### Results: c-axis phonon-limited resistivity at 300 K, volume per atom and density of crystals that contain ruthenium

In the table, 8 crystals that contain ruthenium are listed together with their c-axis phonon-limited resistivity at 300 K, volume per atom and density, obtained from PBEsol calculations performed in the unnamed plane-wave code.

```json
[
  {"crystal": "Ta2AgRu (I4/mmm)", "c-axis phonon-limited resistivity at 300 K (μΩ cm)": 30.0, "volume per atom (Å³)": 16.00, "density (g/cm³)": 14.81},
  {"crystal": "IrRu2 (CdI2 type)", "c-axis phonon-limited resistivity at 300 K (μΩ cm)": 10.7, "volume per atom (Å³)": 13.59, "density (g/cm³)": 16.06},
  {"crystal": "Ru3W (P6_3/mmc)", "c-axis phonon-limited resistivity at 300 K (μΩ cm)": 15.4, "volume per atom (Å³)": 13.87, "density (g/cm³)": 14.57},
  {"crystal": "ZrRu2Si2 (I4/mmm)", "c-axis phonon-limited resistivity at 300 K (μΩ cm)": 15.7, "volume per atom (Å³)": 15.31, "density (g/cm³)": 7.58},
  {"crystal": "LaRuC (P4/nmm)", "c-axis phonon-limited resistivity at 300 K (μΩ cm)": 68.5, "volume per atom (Å³)": 18.81, "density (g/cm³)": 7.42},
  {"crystal": "Ti2AlRu3 (P4/mmm)", "c-axis phonon-limited resistivity at 300 K (μΩ cm)": 10.2, "volume per atom (Å³)": 13.82, "density (g/cm³)": 8.53},
  {"crystal": "TiNbPtRu (P4mm)", "c-axis phonon-limited resistivity at 300 K (μΩ cm)": 51.7, "volume per atom (Å³)": 15.24, "density (g/cm³)": 11.90},
  {"crystal": "Ta2Ru (I4/mmm)", "c-axis phonon-limited resistivity at 300 K (μΩ cm)": 64.9, "volume per atom (Å³)": 16.20, "density (g/cm³)": 15.82}
]
```

A broad positive relation between volume per atom and c-axis phonon-limited resistivity at 300 K is observed: a larger volume per atom mostly goes with a higher c-axis phonon-limited resistivity at 300 K. This does not hold for Ta2AgRu compared with TiNbPtRu. With a larger volume per atom, 16.00 Å³ versus 15.24 Å³, Ta2AgRu nonetheless has a lower c-axis phonon-limited resistivity at 300 K, 30.0 μΩ cm versus 51.7 μΩ cm. Of the crystals listed, LaRuC has the highest c-axis phonon-limited resistivity at 300 K, 68.5 μΩ cm, and Ti2AlRu3 has the lowest c-axis phonon-limited resistivity at 300 K, 10.2 μΩ cm.